### Calculated refractive index and minimum direct gap of crystals that contain aluminium

Below are refractive index and minimum direct gap of 6 crystals that contain aluminium, calculated with AK13 using VASP. The calculations start from structures already relaxed with r2SCAN. The mean atomic mass follows directly from each formula and is not a result of the calculations.

| crystal | structure | long-wavelength refractive index | mean atomic mass (u) | minimum direct gap (eV) |
|---|---|---|---|---|
| SrAl2C2 | P-3m1 | 2.823 | 33.1 | 2.085 |
| CaAl2C2 | P-3m1 | 2.769 | 23.6 | 2.486 |
| AlAs | zinc blende | 2.712 | 51.0 | 3.405 |
| Al2TeSe4 | I4/m | 2.579 | 71.1 | 2.361 |
| Al2AgAuO4 | P-6m2 | 2.437 | 52.9 | 2.564 |
| LiAl2AgO4 | P-6m2 | 1.915 | 29.1 | 3.969 |

The refractive index is highest for SrAl2C2 and lowest for LiAl2AgO4, at 2.823 and 1.915 respectively. Crystals with a larger minimum direct gap mostly have a lower refractive index. CaAl2C2 and Al2TeSe4 go against this: CaAl2C2 has the larger minimum direct gap of the two (2.486 eV against 2.361 eV), yet its refractive index is higher, 2.769 against 2.579.